Point defects in crystals that contain zirconium and their calculated substitution energy, maximum atomic spin moment and maximum gap near the Fermi level

We calculate the substitution energy, maximum atomic spin moment and maximum gap near the Fermi level of 9 point defects in crystals that contain zirconium with PBE, using VASP 6.6.1, and collect the values in the table below.

| crystal | crystal structure | defect | substitution energy (eV) | max. spin moment of an atom (μB) | max. gap near the Fermi level (eV) |
|---|---|---|---|---|---|
| Zr3HfO8 | P-4m2 | Y-doped, cell of 48 atoms | 2.176 | 0.0 | 4.154 |
| ZrO2 | P4_2/nmc | Y-doped, cell of 24 atoms | 2.085 | 0.1 | 4.045 |
| ZrHfGe2O8 | I-4 | Ga-doped, cell of 24 atoms | 1.463 | 0.1 | 3.921 |
| BaZrO3 | I4/mcm | La-doped, cell of 30 atoms | 3.723 | 0.2 | 3.185 |
| Zr3Hf3N4O6 | Cm | C-doped, cell of 32 atoms | 4.322 | 0.3 | 2.012 |
| Mg2Zr3O8 | P6_3mc | La-doped, cell of 26 atoms | 3.413 | 0.4 | 2.947 |
| ZrTiPb2O6 | P4mm | N-doped, cell of 40 atoms | 5.218 | 0.4 | 1.335 |
| Ba2ZrSnO6 | Fm-3m | N-doped, cell of 40 atoms | 5.313 | 0.5 | 2.960 |
| ZrHf3O8 | P-4m2 | Ta-doped, cell of 48 atoms | 3.416 | 0.7 | 3.930 |

Y-doped Zr3HfO8 has the largest maximum gap near the Fermi level in the table, 4.154 eV, and N-doped ZrTiPb2O6 has the smallest, 1.335 eV. The substitution energy and the maximum gap near the Fermi level largely run against each other: a higher substitution energy usually comes with a smaller maximum gap near the Fermi level. Compared with Ga-doped ZrHfGe2O8, Y-doped Zr3HfO8 has a higher substitution energy, 2.176 eV against 1.463 eV, but a maximum gap near the Fermi level that is larger, 4.154 eV against 3.921 eV. The substitution energy hardly separates N-doped ZrTiPb2O6 (5.218 eV) from N-doped Ba2ZrSnO6 (5.313 eV), yet their maximum gap near the Fermi level does: 1.335 eV against 2.960 eV. The defects are neutral, and their energies refer to atoms exchanged with the pure elements.